Calculated net spin moment per atom and work function of films that contain manganese

The table below lists the net spin moment per atom and work function of 10 films that contain manganese, as I calculated them with PBEsol in Quantum ESPRESSO 7.5.

```
crystal	crystal structure	film	net moment per atom (μB)	work function (eV)
MnMo(010)	Cmmm	6.4 Å	0.587	4.71
MnFeNi2(110)	Pmmm	8.1 Å	1.786	4.85
Mn2Ni3Pd(100)	–	8 Å, Mn at the surface	1.727	3.84
MnFe2Ni3(001)	P2/m	6.1 Å	1.762	5.00
MgMn2AlGe2(001)	–	13 Å, Al at the surface	0.711	4.69
BaMn2Sb2(101)	I4/mmm	8.4 Å	0.847	3.17
MnCoAs(100)	P4/nmm	9.0 Å	1.058	4.56
Mn2AsP(010)	Pmc2_1	17.7 Å	0.864	3.78
MnBi(11-20)	NiAs type	6.3 Å	1.806	4.17
MnGe(001)	P2_13	4.7 Å	1.248	4.44
```

In these data the work function shows no clear dependence on the net spin moment per atom. Of the crystals listed, MnFe2Ni3(001) has the largest work function (5.00 eV) and BaMn2Sb2(101) the smallest work function (3.17 eV).